**The maximum zone-centre phonon frequency without LO shift, volume per atom and minimum optical phonon frequency of crystals that contain calcium**

MACE was used with MACE-MPA-0 to calculate the maximum zone-centre phonon frequency without LO shift, volume per atom and minimum optical phonon frequency of 8 crystals that contain calcium. The table gives the results. The mean atomic mass was worked out from the formula. The calculations did not produce it.

```
crystal,structure,mean atomic mass (u),"max. phonon at Γ, no LO shift (cm⁻¹)",volume per atom (Å³),min. optical phonon at Γ (cm⁻¹)
CaPt2,cubic Laves,143.4,201.9,19.0,72.2
CaLa3As3S,P-6m2,89.2,273.3,32.9,46.6
BaCaSn2O6,Amm2,51.1,721.4,14.2,-86.9
SrCaSn2O6,I-42m,46.1,725.6,13.3,-136.8
CaTi3O6,P4/mmm,28.0,739.4,11.7,-191.9
BaCaZr2O6,I-42m,45.6,744.8,14.5,-110.6
CaGeSn2O6,P4/mmm,44.6,797.7,13.4,-234.0
SrCaHf2O6,I-42m,58.1,798.7,13.5,-127.3
```

In volume per atom, CaLa3As3S leads the table with 32.9 Å³. CaTi3O6 comes last with 11.7 Å³. Where the minimum optical phonon frequency is higher, the volume per atom is mostly larger too. CaPt2 and CaLa3As3S break the tendency. With 72.2 cm⁻¹, the minimum optical phonon frequency of CaPt2 is higher than the 46.6 cm⁻¹ of CaLa3As3S. Its volume per atom, 19.0 Å³, is smaller than the 32.9 Å³ of CaLa3As3S.

In the table, negative phonon frequencies stand for imaginary ones. An imaginary frequency means the structure is not stable in this form.